## Calculated elastic constant C33, longitudinal speed of sound and volume per atom of crystals of four elements

All elastic constant C33, longitudinal speed of sound and volume per atom values for the 18 crystals of four elements below were calculated in UPET at the PET-OMat-S level.

| crystal | structure | C33 (GPa) | longitudinal speed of sound (km/s) | volume per atom (Å³) |
|---|---|---|---|---|
| BeCd5Te4Se2 | P3m1 | 75.8 | 3.3 | 31.8 |
| GePbTeSe | P4/mmm | 125.3 | 3.4 | 29.7 |
| Zn2Hg2TeS3 | P3m1 | 97.2 | 3.4 | 25.5 |
| CaCu2GeSe4 | I-42m | 42.4 | 3.8 | 24.6 |
| Zn4TeSe2S | P3m1 | 108.3 | 4.2 | 24.2 |
| LaYGa4Rh6 | P6/mmm | 282.1 | 5.2 | 17.6 |
| NbAlRhRu | P4mm | 271.3 | 5.8 | 14.9 |
| TiNbAl2Ru4 | R-3m | 342.4 | 6.3 | 14.5 |
| Al2GaAsN2 | I-4m2 | 179.0 | 6.6 | 14.5 |
| HfNb3Mo2C3 | P3m1 | 369.7 | 6.0 | 14.0 |
| Ta6VSiC4 | P-6m2 | 386.8 | 5.3 | 13.1 |
| AlBAsN | P3m1 | 309.5 | 8.0 | 12.7 |
| HfWMo2N2 | P4mm | 479.6 | 6.0 | 12.6 |
| TiNbCo8W2 | P3m1 | 354.7 | 5.5 | 12.2 |
| Co2NiCu4Pt | P4mm | 191.6 | 4.9 | 12.0 |
| CoNiCuMo | I-4m2 | 294.7 | 5.7 | 12.0 |
| Zr3CrMo4N8 | P3m1 | 550.6 | 7.6 | 10.8 |
| GaB2PN2 | P3m1 | 473.2 | 7.7 | 9.9 |

The elastic constant C33 and the volume per atom tend to move in opposite directions: where the elastic constant C33 is higher, the volume per atom is mostly smaller. The tendency does not hold for every pair. HfNb3Mo2C3 has the higher elastic constant C33 (369.7 GPa against 191.6 GPa for Co2NiCu4Pt), yet its volume per atom of 14.0 Å³ is larger than that of Co2NiCu4Pt, at 12.0 Å³. For the 4 crystals that contain selenium, the mean elastic constant C33 comes to 88.0 GPa, and for the others to 327.3 GPa. Among the entries, Zr3CrMo4N8 has the highest elastic constant C33 at 550.6 GPa, while CaCu2GeSe4 has the lowest, at 42.4 GPa.